Films that contain calcium and their calculated work function and density of states near the Fermi level

The table below lists the work function and density of states near the Fermi level of 7 films that contain calcium, all calculated with r2SCAN in GPAW. The atomic positions and cell shapes come from an earlier relaxation with PBE.

| crystal | crystal structure | film | work function (eV) | DOS within 0.2 eV of the Fermi level (states/eV per atom) |
|---|---|---|---|---|
| Ca2P(11-20) | R-3m | 6.2 Å | 2.73 | 0.5 |
| CaAlSi(11-20) | P-6m2 | 8.4 Å | 4.21 | 0.5 |
| CaAl2Si2(11-20) | P-3m1 | 6.2 Å | 4.20 | 0.2 |
| BaCaSi4(11-20) | – | 8 Å, Ba at the surface | 2.86 | 0.3 |
| CaSi(001) | Cmcm | 15.6 Å | 3.24 | 0.2 |
| Ca2Li(110) | – | 7 Å, Ca at the surface | 3.70 | 1.4 |
| CaSi2(11-20) | – | 8 Å, Ca at the surface | 3.87 | 0.3 |

Of all the crystals in the table, CaAlSi(11-20) has the largest work function, 4.21 eV, and Ca2P(11-20) the smallest, 2.73 eV. If we sort the crystals by work function, their density of states near the Fermi level follows no clear pattern.